For 7 films that contain carbon, we calculated the band gap, electron affinity, mean nearest-neighbour distance and ionisation energy with PBEsol, running GPAW. Here is what came out.

```
crystal         crystal structure    film  band gap (eV)  electron affinity (eV)  mean nearest-neighbour distance (Å)  ionisation energy (eV)
ZrSiC2(11-20)                 R3m   6.6 Å           0.74                    2.92                               1.9244                    3.66
Ge3C(11-20)                   R3m   3.6 Å           0.50                    4.18                               2.0178                    4.68
K2PtC2(11-20)               P-3m1  10.2 Å           0.63                    1.78                               2.0235                    2.40
Rb2PdC2(11-20)              P-3m1  10.7 Å           1.22                    1.22                               2.0768                    2.43
Al2TeC(11-20)                 R3m   9.0 Å           0.43                    4.03                               2.1038                    4.46
Si5Ge4C(100)                 Imm2   3.7 Å           0.69                    4.37                               2.1442                    5.06
In2TeC(11-20)                 R3m   3.9 Å           1.12                    3.92                               2.2845                    5.05
```

Si5Ge4C(100) comes out on top for electron affinity with 4.37 eV, while Rb2PdC2(11-20) sits at the bottom with 1.22 eV. As a rough rule here, the larger the electron affinity, the higher the ionisation energy. Compare Ge3C(11-20) with In2TeC(11-20). The electron affinity is larger for Ge3C(11-20) (4.18 eV against 3.92 eV), but the ionisation energy of Ge3C(11-20) is lower (4.68 eV against 5.05 eV).